## Comparison of crystals that contain iridium by calculated Poisson's ratio, density of states near the Fermi level and phonon-limited resistivity at 300 K

The table collects the calculated Poisson's ratio, density of states near the Fermi level and phonon-limited resistivity at 300 K of 11 crystals that contain iridium, obtained with PBEsol as implemented in the unnamed plane-wave code.

```
crystal,structure,Poisson's ratio,DOS within 0.2 eV of the Fermi level (states/eV per atom),resistivity from phonons at 300 K (μΩ cm)
TaCuIr2,P4/mmm,0.305,0.2,11.37
Al3NiCuIr,P4mm,0.282,0.2,10.61
Al3NiPtIr,P4mm,0.337,0.3,13.97
AlCuAgIr,P3m1,0.319,0.4,11.03
Ta3Ir,Pm-3n,0.285,0.4,21.37
Al3NiIrRu,P3m1,0.316,0.4,8.87
RhIrWMo,Pmmm,0.264,0.5,6.97
NbAl2Ir,P4/mmm,0.327,0.6,19.95
Al2RhIr,P3m1,0.337,0.7,15.20
AgIrRuMo,P3m1,0.332,0.8,14.96
NiIrRu2,P3m1,0.294,1.0,9.48
```

When the table is divided into the 3 crystals that contain ruthenium and the others, mean densities of states near the Fermi level of 0.7 states/eV per atom and 0.4 states/eV per atom are found, respectively. The density of states near the Fermi level and the Poisson's ratio do not appear to be related in any systematic way here. Whether all of these crystals can be made is not shown by calculations of this kind, and several exist only on paper.